# Crystals of space group Cmmm compared by longitudinal speed of sound, Debye temperature and bulk modulus

Calculations with PBEsol in VASP supplied the longitudinal speed of sound, Debye temperature and bulk modulus for the 10 crystals of space group Cmmm listed here.

| crystal | longitudinal speed of sound (km/s) | elastic Debye temperature (K) | bulk modulus (GPa) |
|---|---|---|---|
| TaW | 4.51 | 277.64 | 263.4 |
| TiNbGe2 | 5.57 | 384.70 | 145.9 |
| TaNb | 4.55 | 262.79 | 195.6 |
| Y4TeSeO4 | 4.93 | 331.72 | 88.5 |
| SiGeSn2O8 | 7.83 | 658.45 | 225.8 |
| Ti2AlGa | 6.58 | 501.94 | 125.8 |
| Cs2Pb2I3Br3 | 2.38 | 114.00 | 17.9 |
| Mg3PbSe2S2 | 4.86 | 329.44 | 66.4 |
| Ti6Co2NiW3 | 5.32 | 354.73 | 193.1 |
| TiPt2 | 4.87 | 345.65 | 244.4 |

There is a general tendency for the longitudinal speed of sound to be higher where the Debye temperature is higher. The tendency does not hold everywhere. For TaW, the Debye temperature is 277.64 K, above the 262.79 K of TaNb, but the longitudinal speed of sound of TaW, 4.51 km/s, is lower than that of TaNb, 4.55 km/s. Among these crystals, SiGeSn2O8 has the highest longitudinal speed of sound, at 7.83 km/s, and Cs2Pb2I3Br3 the lowest, at 2.38 km/s.